Calculated values: density of states near the Fermi level, density and volume per atom of crystals that contain vanadium

For 19 crystals that contain vanadium, the table gives the density of states near the Fermi level, density and volume per atom as calculated with LDA in SIESTA. Unlike the other columns, the mean atomic mass follows directly from the formula.

| crystal | structure | DOS within 0.2 eV of the Fermi level (states/eV per atom) | density (g/cm³) | volume per atom (Å³) | mean atomic mass (u) |
|---|---|---|---|---|---|
| V2CN | P4/mmm | 0.61 | 6.267 | 8.473 | 32.0 |
| TiVN2 | P-3m1 | 0.76 | 5.922 | 8.890 | 31.7 |
| Ti4VCN4 | R3m | 0.44 | 5.672 | 9.089 | 31.0 |
| Ti4VC2N3 | R3m | 0.38 | 5.580 | 9.179 | 30.8 |
| Ta2VN3 | P-6m2 | 0.09 | 12.882 | 9.773 | 75.8 |
| NbVO4 | Cmmm | 0.59 | 5.470 | 10.516 | 34.6 |
| Hf2V2N3 | R3m | 0.37 | 10.914 | 10.887 | 71.6 |
| TiVC | P4/nmm | 0.78 | 5.495 | 11.162 | 36.9 |
| VMn | CsCl type | 0.35 | 7.873 | 11.166 | 52.9 |
| TaVN2 | P3m1 | 0.41 | 9.478 | 11.384 | 65.0 |
| VP | NiAs type | 0.60 | 5.347 | 12.719 | 41.0 |
| VWSi4 | C2/m | 0.32 | 7.529 | 12.760 | 57.9 |
| V3Ge | Pm-3n | 1.56 | 7.333 | 12.763 | 56.4 |
| VPt | P4/mmm | 0.67 | 15.126 | 13.504 | 123.0 |
| ScVGa2 | Pmmm | 0.71 | 6.485 | 15.065 | 58.8 |
| V2In | I4/mmm | 0.69 | 7.877 | 15.228 | 72.2 |
| VWO5 | I4mm | 0.29 | 4.621 | 16.160 | 45.0 |
| VPtTe4 | P2/m | 0.66 | 8.428 | 24.841 | 126.1 |
| TaVSe5 | I4mm | 0.65 | 4.167 | 35.683 | 89.5 |

The data show no clear connection between the density of states near the Fermi level and the volume per atom. For VPt and VPtTe4, the density of states near the Fermi level is almost the same (0.67 states/eV per atom, 0.66 states/eV per atom), while the volume per atom differs clearly (13.504 Å³, 24.841 Å³).